Mean nearest-neighbour distance, band gap and density of crystals that contain scandium

The table holds 13 crystals that contain scandium. It lists their mean nearest-neighbour distance, band gap and density. CP2K was used to compute these with PBE. Mean atomic mass is taken from the formula. It is not part of the computed results.

```
crystal,mean nearest-neighbour distance (Å),band gap (eV),mean atomic mass (u),density (g/cm³)
ScInGeTe4 (I-4m2),2.9527,0.000,106,5.70
ScPt3 (Cu3Au type),2.8302,0.000,158,16.32
Sc2BiP (R-3m),2.7527,0.000,82,6.03
ScNbC2 (P4/mmm),2.2470,0.000,40,5.78
ScTaC2 (R-3m),2.2433,0.000,62,8.90
KScZr2O6 (I-42m),2.1829,2.991,36,4.55
Sc3AlInN5 (Cm),2.1486,1.276,35,5.10
ScAgO2 (R3m),2.1310,1.796,46,5.68
Y2ScAlO6 (R3),2.0402,4.370,35,4.62
Sc2AlGa2N5 (I-4m2),2.0004,2.077,33,4.26
Sc3AlO6 (Cm),1.9781,3.687,26,3.72
ScGa2In3Cu6O12 (P-31m),1.9386,0.385,46,5.74
LaScB4C4 (P4/m),1.7647,0.000,28,4.31
```

Split the table by whether the crystals contain aluminium. The 4 that do have a mean band gap of 2.853 eV. The rest have 0.575 eV. The density mostly falls as the band gap grows. A few crystals may break this pattern. ScAgO2 and LaScB4C4 go against this tendency. ScAgO2 has the larger band gap, 1.796 eV against 0.000 eV. Yet its density is higher, 5.68 g/cm³ against 4.31 g/cm³.

PBE usually gives band gaps below the measured values.